**Listing of band gap, energy above the bulk and layer spacing for sheets that contain gold**

The table lists band gap, energy above the bulk and layer spacing for 10 sheets that contain gold, calculated with PBE+D3(BJ) in VASP.

```
crystal	form	band gap (eV)	energy above the bulk (J/m²)	layer spacing (Å)
AuBiAsCl	4 layers	0.00	0.598	7.8059
InAuSe2	2 layers	0.00	0.376	6.8339
AuBiAsBr	2 layers	0.00	0.456	6.7194
LiAuI4	2 layers	0.65	0.313	6.3834
ScAuSeS	3 layers	0.00	0.456	6.3438
AuBr	5 layers	1.55	0.308	6.2076
Li3AuH4O4	2 layers	0.19	1.243	5.3716
Au2WS4	2 layers	0.89	0.380	5.1711
CuAuO4F2	2 layers	1.01	0.270	4.2326
AuSbS2	3 layers	0.00	0.671	3.6458
```

Sorting by band gap roughly reverses the order by energy above the bulk: the larger the band gap, the lower the energy above the bulk, on the whole. Exceptions exist, among them Li3AuH4O4 and InAuSe2. The band gap of Li3AuH4O4 is larger (0.19 eV versus 0.00 eV), while its energy above the bulk is higher (1.243 J/m² versus 0.376 J/m²).